Fermi velocities of crystals that contain cadmium

Below are Fermi velocities of 9 crystals that contain cadmium. None of the values is measured. They were computed in GPAW with LDA. The geometries are r2SCAN-relaxed. The mean atomic mass column needs no calculation. The formula alone fixes it.

| crystal | mean atomic mass (u) | mean Fermi velocity (×10⁵ m/s) |
|---|---|---|
| CdCoO2 (P4/mmm) | 51 | 1.006 |
| CdO (rock salt) | 64 | 2.306 |
| CdSiTeC (R3m) | 70 | 3.160 |
| Cd2TeS (P4/mmm) | 96 | 4.798 |
| CdPbSeS (P4/mmm) | 108 | 6.498 |
| CdTe (rock salt) | 120 | 5.517 |
| CdTe (NiAs type) | 120 | 4.384 |
| CdPtTeSe (P4/mmm) | 129 | 8.736 |
| CaCdAu2 (Heusler) | 137 | 9.209 |

Sorting by Fermi velocity roughly sorts by mean atomic mass too. The crystals with a higher Fermi velocity mostly show a higher mean atomic mass. The trend fails for CdPbSeS and CdTe (NiAs type). By Fermi velocity, CdPbSeS is ahead: 6.498 ×10⁵ m/s against 4.384 ×10⁵ m/s. By mean atomic mass, the result is lower for CdPbSeS: 108 u against 120 u. No crystal here exceeds CaCdAu2 in Fermi velocity, at 9.209 ×10⁵ m/s. None falls below CdCoO2, at 1.006 ×10⁵ m/s.